Calculated values of density of states near the Fermi level and net spin moment per atom for 13 films with (0001) faces follow. Method: LDA. Program: Quantum ESPRESSO 7.5. The structures used here were first relaxed with PBEsol.

```
crystal        crystal structure                     film  DOS within 0.2 eV of the Fermi level (states/eV per atom)  net moment per atom (μB)
Co(0001)                       –  10 Å, Co at the surface                                                      0.960                       1.6
FeCoNi(0001)                   –  12 Å, Fe at the surface                                                      1.425                       1.5
FeRh(0001)                     –   9 Å, Fe at the surface                                                      1.655                       1.4
Co2Ni(0001)            CdI2 type                   18.0 Å                                                      1.097                       1.3
Co3Ir2(0001)                   –  10 Å, Ir at the surface                                                      1.127                       1.0
CoNi2(0001)            CdI2 type                   12.0 Å                                                      1.313                       1.0
Fe2O3(0001)                 R-3c                    6.6 Å                                                      0.862                       0.9
CoNiPt(0001)                   –  12 Å, Pt at the surface                                                      1.143                       0.9
FeRu2(0001)                    –  13 Å, Fe at the surface                                                      1.383                       0.8
Co2Cu3(0001)                   –  10 Å, Co at the surface                                                      0.959                       0.7
Ti6SnPb(0001)                  –  10 Å, Sn at the surface                                                      1.516                       0.1
VSi2(0001)                     –    8 Å, V at the surface                                                      0.905                       0.1
HfTi6In(0001)                  –   9 Å, In at the surface                                                      1.619                       0.0
```

The largest net spin moment per atom belongs to Co(0001), at 1.6 μB. The smallest net spin moment per atom belongs to HfTi6In(0001), at 0.0 μB. The density of states near the Fermi level and the net spin moment per atom show no consistent connection here. Averaged over the 7 crystals that contain cobalt, the net spin moment per atom is 1.1 μB. Averaged over the others, it is 0.6 μB. Although Co(0001) and Co2Cu3(0001) are close in density of states near the Fermi level (0.960 states/eV per atom and 0.959 states/eV per atom), the net spin moment per atom of Co(0001) is 1.6 μB and that of Co2Cu3(0001) is 0.7 μB.